## Results for crystals that contain oxygen: minimum direct gap and formation energy

This table holds calculated minimum direct gap and formation energy for 14 crystals that contain oxygen. The calculations used r2SCAN and were run in VASP. The mean atomic mass is fixed by the formula of each crystal, so it is not an output of the calculations.

| crystal | minimum direct gap (eV) | mean atomic mass (u) | formation energy (eV/atom) |
|---|---|---|---|
| Sr3ZrTi2O9 (P4/mmm) | 2.5 | 39.6 | -3.5076 |
| MgSc2HfO6 (Imm2) | 3.6 | 38.9 | -3.5312 |
| Mg2CdGeO4 (Cm) | 1.3 | 37.2 | -1.7837 |
| PbTiO3 (cubic perovskite) | 1.9 | 60.6 | -2.5642 |
| HfGe3O8 (I4/mmm) | 0.2 | 43.7 | -1.7160 |
| AgPO3 (R-3) | 1.6 | 37.4 | -1.5255 |
| KLiTa2O6 (Cmmm) | 2.8 | 50.4 | -2.8778 |
| Sr2Cl2O (Cmmm) | 4.2 | 52.4 | -2.7494 |
| NaCaBO3 (C2/c) | 3.9 | 20.3 | -2.7597 |
| ScGaO3 (C2/m) | 4.6 | 32.5 | -2.9088 |
| Sc3Ti2N3O4 (I-4m2) | 0.8 | 28.1 | -2.4650 |
| Ba3Zr2O7 (I4/mmm) | 3.8 | 58.9 | -3.5280 |
| MgRh2O4 (spinel) | 1.6 | 42.0 | -1.5383 |
| Ba2TaInO6 (P4/mmm) | 2.4 | 66.6 | -2.9457 |

The minimum direct gap is largest for ScGaO3 (4.6 eV) and smallest for HfGe3O8 (0.2 eV). The formation energy and the minimum direct gap tend to move in opposite directions in this set.

Sr2Cl2O does not follow this: its formation energy is higher than that of Sr3ZrTi2O9 (-2.7494 eV/atom against -3.5076 eV/atom), yet its minimum direct gap is larger (4.2 eV against 2.5 eV). For KLiTa2O6 the minimum direct gap is 2.8 eV and for ScGaO3 it is 4.6 eV, a clear difference, even though their formation energy values, -2.8778 eV/atom and -2.9088 eV/atom, are nearly the same.

Calculations of this kind do not show whether all of these crystals can be made, and some of them exist only on paper.